# Electron affinity, band gap and surface energy of films that contain rubidium

The electron affinity, band gap and surface energy of 9 films that contain rubidium are shown below. They were computed with VASP 6.6.1 at the PBEsol level.

| crystal | crystal structure | film | electron affinity (eV) | band gap (eV) | surface energy (J/m²) |
|---|---|---|---|---|---|
| RbAuS(100) | Cmcm | 13.2 Å | 2.46 | 1.9 | 0.19 |
| RbLiS(100) | P4/nmm | 10.9 Å | 1.65 | 2.3 | 0.42 |
| Rb2IBr(110) | P4/mmm | 14.2 Å | 1.74 | 4.0 | 0.08 |
| RbNaLi2O2(100) | Pmn2_1 | 3.4 Å | 1.29 | 1.6 | 0.44 |
| Rb2SiF6(110) | Fm-3m | 8.9 Å | 1.46 | 6.6 | 0.18 |
| RbCl(110) | CsCl type | 8.2 Å | 1.23 | 4.2 | 0.19 |
| CsRbSe(100) | P4/nmm | 11.5 Å | 1.61 | 1.6 | 0.20 |
| RbBr(001) | rock salt | 13.6 Å | 1.61 | 4.3 | 0.10 |
| RbO(010) | Immm | 11.9 Å | 1.35 | 1.2 | 0.27 |

The table shows a tendency. The higher the surface energy, the smaller the band gap, in most cases. RbLiS(100) and CsRbSe(100) are an exception. RbLiS(100) has the higher surface energy (0.42 J/m² against 0.20 J/m²). Yet its band gap is larger, at 2.3 eV against 1.6 eV. Rb2SiF6(110) and Rb2IBr(110) likewise depart from the pattern. Although Rb2SiF6(110) has a higher surface energy (0.18 J/m² versus 0.08 J/m²), its band gap is larger (6.6 eV versus 4.0 eV).